# Formation energy, mean nearest-neighbour distance and density of crystals of space group I-4m2

The formation energy, mean nearest-neighbour distance and density of 12 crystals of space group I-4m2 were calculated with PBEsol, using VASP 6.6.1, and are given in the table. The mean atomic mass column comes from the formula, not from the calculations.

| crystal | formation energy (eV/atom) | mean nearest-neighbour distance (Å) | mean atomic mass (u) | density (g/cm³) |
|---|---|---|---|---|
| SiC | 0.39 | 1.813 | 20.0 | 3.153 |
| CaLiGaP2 | -0.73 | 2.574 | 35.7 | 3.291 |
| Al3Ga2In2P7 | -0.41 | 2.393 | 47.6 | 3.653 |
| Sc2AsPO8 | -2.67 | 1.713 | 27.0 | 4.054 |
| ZrSO | -1.99 | 2.243 | 46.4 | 4.122 |
| AlGa2PN2 | -0.64 | 2.017 | 37.6 | 4.624 |
| Ga5As4P | -0.33 | 2.426 | 67.9 | 5.096 |
| ZnBeTeSe | -0.50 | 2.362 | 70.2 | 5.246 |
| In5As4N | -0.05 | 2.513 | 88.8 | 5.865 |
| AlCoCuAg | 0.02 | 2.587 | 64.3 | 8.205 |
| ZrVIrSi2 | -0.73 | 2.475 | 78.1 | 8.380 |
| Ta2Nb2CN2 | -0.97 | 2.165 | 84.0 | 11.786 |

Ta2Nb2CN2 has the highest density at 11.786 g/cm³. SiC has the lowest density at 3.153 g/cm³. A higher density generally goes with a higher mean atomic mass here, though not in every case. One exception: the density of AlGa2PN2 is higher than that of Al3Ga2In2P7, 4.624 g/cm³ against 3.653 g/cm³, yet its mean atomic mass, 37.6 u, is lower than 47.6 u. The volume per atom is 21.7 Å³ for Al3Ga2In2P7 and 13.5 Å³ for AlGa2PN2. This outweighs the heavier atoms of Al3Ga2In2P7, so Al3Ga2In2P7 is the less dense of the two. AlCoCuAg is another exception: its density is higher than that of ZnBeTeSe (8.205 g/cm³ against 5.246 g/cm³), yet its mean atomic mass is lower (64.3 u against 70.2 u). Although its atoms are heavier, ZnBeTeSe is less dense than AlCoCuAg. The reason is its larger volume per atom, 22.2 Å³ against 13.0 Å³. Density averages 4.144 g/cm³ over the 5 crystals that contain phosphorus and 6.680 g/cm³ over the remaining ones.

Calculations like these say nothing on whether all the crystals can be made. Some of them exist only on paper.